## Mean nearest-neighbour distance and density of crystals that contain indium

We calculated the mean nearest-neighbour distance and density of 11 crystals that contain indium. The method was PBE. The calculations ran in GPAW 26.7.0. Unlike the other values, the mean atomic mass is fixed by the formula.

| crystal | structure | mean atomic mass (u) | mean nearest-neighbour distance (Å) | density (g/cm³) |
|---|---|---|---|---|
| MgIn2S4 | spinel | 54.6 | 2.53 | 3.948 |
| LiInCuS3 | Imm2 | 46.9 | 2.39 | 4.045 |
| Ga2InAs3 | Cm | 79.8 | 2.52 | 5.146 |
| Ga2In2SbAs3 | P3m1 | 89.5 | 2.61 | 5.258 |
| Ga3In3SbAs5 | Cm | 87.5 | 2.57 | 5.265 |
| Ga3InSb4 | P-43m | 101.4 | 2.72 | 5.352 |
| In3Te4 | Fd-3m | 122.1 | 2.93 | 5.752 |
| AlIn3 | P-6m2 | 92.9 | 3.14 | 6.183 |
| In2Pb | cubic Laves | 145.6 | 3.33 | 8.250 |
| InCu2Ag | P3m1 | 87.4 | 2.67 | 9.054 |
| InPt3 | Cu3Au type | 175.0 | 2.86 | 17.541 |

The mean nearest-neighbour distance ranges from 2.39 Å for LiInCuS3 to 3.33 Å for In2Pb. The mean atomic mass and the mean nearest-neighbour distance tend to rise together. There may be exceptions. The tendency does not hold for InPt3 and AlIn3. The mean atomic mass of InPt3 is 175.0 u, that of AlIn3 is 92.9 u. The mean nearest-neighbour distance of InPt3 is 2.86 Å, that of AlIn3 is 3.14 Å, so it is smaller for InPt3.